Calculated volume per atom and density, crystals of three elements

We calculate volume per atom and density for 13 crystals of three elements with SevenNet-0, running SevenNet, and list the results below. We take the mean atomic mass from the formula, not from the calculations.

| crystal | structure | volume per atom (Å³) | density (g/cm³) | mean atomic mass (u) |
|---|---|---|---|---|
| CdPb5Se6 | C2/m | 29.0 | 7.8 | 135.2 |
| GaInSb2 | P3m1 | 33.3 | 5.3 | 107.0 |
| PdPtS2 | P-3m1 | 16.7 | 9.1 | 91.4 |
| Ba3SO2 | I4/mmm | 26.5 | 5.0 | 79.3 |
| AlRhMo | Pmmm | 17.6 | 7.1 | 75.3 |
| InCo4P | P-6m2 | 12.1 | 8.7 | 63.6 |
| ZrHf3O8 | Cmmm | 11.0 | 9.5 | 62.9 |
| GaFeCo2 | Cmmm | 11.8 | 8.6 | 60.9 |
| TaAlN2 | P-6 | 10.5 | 9.3 | 59.0 |
| MgTa2O6 | P4_2/mnm | 11.7 | 7.6 | 53.6 |
| Ti2TaC3 | P-3m1 | 10.6 | 8.2 | 52.1 |
| Ga3InN4 | Amm2 | 12.8 | 6.2 | 47.5 |
| MgCrO4 | Cmcm | 12.8 | 3.0 | 23.4 |

The volume per atom and the mean atomic mass tend to rise together here: a larger volume per atom usually comes with a higher mean atomic mass. Ga3InN4 and ZrHf3O8 do not fit the tendency. With the larger volume per atom (12.8 Å³ against 11.0 Å³), Ga3InN4 still has the lower mean atomic mass (47.5 u against 62.9 u).